**A table of mean nearest-neighbour distance and formation energy for crystals of four elements**

Here we have 8 crystals of four elements, and for each one the table lists the mean nearest-neighbour distance and formation energy, all calculated with PBEsol in VASP 6.6.1.

| crystal | mean nearest-neighbour distance (Å) | formation energy (eV/atom) |
|---|---|---|
| SrHfBi2Sb4 (P4/mmm) | 3.226 | -0.25 |
| CdAu2SiS4 (I-42m) | 2.282 | -0.30 |
| Cd2SnPb2Te5 (R3m) | 3.077 | -0.31 |
| In4Cu4Se5S3 (Imm2) | 2.371 | -0.44 |
| ZrTa3WC5 (Cm) | 2.199 | -0.58 |
| HfAg2PbS4 (C2/m) | 2.612 | -0.70 |
| LaScB2S6 (R-3) | 1.995 | -1.15 |
| CsRbMg2F6 (P4/mmm) | 2.215 | -3.26 |

- Nothing in the table has a mean nearest-neighbour distance above that of SrHfBi2Sb4, 3.226 Å, or below that of LaScB2S6, 1.995 Å.
- As a rough rule in this table, a higher formation energy goes along with a larger mean nearest-neighbour distance, with some exceptions.
- One exception is CdAu2SiS4 against HfAg2PbS4: CdAu2SiS4 has the higher formation energy (-0.30 eV/atom against -0.70 eV/atom), yet its mean nearest-neighbour distance is smaller, 2.282 Å against 2.612 Å.